Below are density, volume per atom and minimum direct gap of 8 crystals of two elements. None of the values is measured. They were computed in the unnamed plane-wave code with PBEsol. The mean atomic mass column needs no calculation. The formula alone fixes it.

```
crystal  structure  density (g/cm³)  mean atomic mass (u)  volume per atom (Å³)  minimum direct gap (eV)
Lu2O3         R-3c            9.846                 79.59                  13.4                    3.958
Nb2O5         P2/m            4.590                 37.97                  13.7                    2.570
Bi2O3        P-3m1           10.210                 93.19                  15.2                    1.524
Si4Ge         C2/m            2.993                 36.99                  20.5                    0.799
Si7Ge3        Imm2            3.313                 41.45                  20.8                    0.327
Si7Ge5          Cm            3.683                 46.65                  21.0                    0.375
Ga2S3       I4_1md            3.258                 47.13                  24.0                    2.499
PtI2        P2_1/c            7.808                149.63                  31.8                    0.999
```

- For density, Bi2O3 leads with 10.210 g/cm³. Si4Ge comes last with 2.993 g/cm³.
- The mean atomic mass and the density tend to rise together. Crystals with a higher mean atomic mass mostly have a higher density.
- Compare Ga2S3 with Nb2O5. The mean atomic mass of Ga2S3 is higher, at 47.13 u against 37.97 u. The density of Ga2S3 is lower, at 3.258 g/cm³ against 4.590 g/cm³. This breaks the trend.
- Ga2S3 is the less dense crystal. Its mean atomic mass is higher than that of Nb2O5. The cause is volume. Ga2S3 has 24.0 Å³ per atom, Nb2O5 only 13.7 Å³. Density follows from mean atomic mass over volume per atom.
- A mean density of 8.215 g/cm³ holds for the 3 crystals that contain oxygen. The remaining ones average 4.211 g/cm³.